Below you'll find effective hole masses of 11 crystals that contain hafnium, as calculated with PBE in CP2K. Before these runs, all structures were relaxed with PBEsol. Mean atomic mass in the table comes from the formula, not from the calculations.

```
crystal	hole mass (mₑ)	mean atomic mass (u)
HfGe2SnO6 (P4/mmm)	1.63	53.8
Zr2HfSiO8 (I-4)	2.05	43.1
Mg2HfSnO6 (R3)	1.86	44.2
ZrHfSi2O8 (I-4m2)	2.33	37.8
Sr2HfTiO6 (I4/m)	1.91	49.8
Hf2SiSnO8 (I-4m2)	3.20	52.6
CaHfO2 (R3m)	1.29	62.6
ZrHfO4 (Pc)	1.84	55.6
HfSnPb2O6 (Fm-3m)	0.51	80.8
LiHfTiBiO6 (R3)	2.26	53.8
HfSiO4 (I4_1/amd)	2.29	45.1
```

Of all entries, Hf2SiSnO8 shows the largest effective hole mass, 3.20 mₑ, and HfSnPb2O6 the smallest, 0.51 mₑ. Mostly, the crystals with a higher mean atomic mass show a smaller effective hole mass. Against the tendency, Hf2SiSnO8 and Zr2HfSiO8 stand the other way round in effective hole mass: Hf2SiSnO8 has the higher mean atomic mass (52.6 u vs. 43.1 u), but an effective hole mass of 3.20 mₑ, which is larger than 2.05 mₑ. The same thing happens with LiHfTiBiO6 and Mg2HfSnO6. Although LiHfTiBiO6 has a higher mean atomic mass (53.8 u vs. 44.2 u), its effective hole mass is larger, with 2.26 mₑ for LiHfTiBiO6 against 1.86 mₑ for Mg2HfSnO6.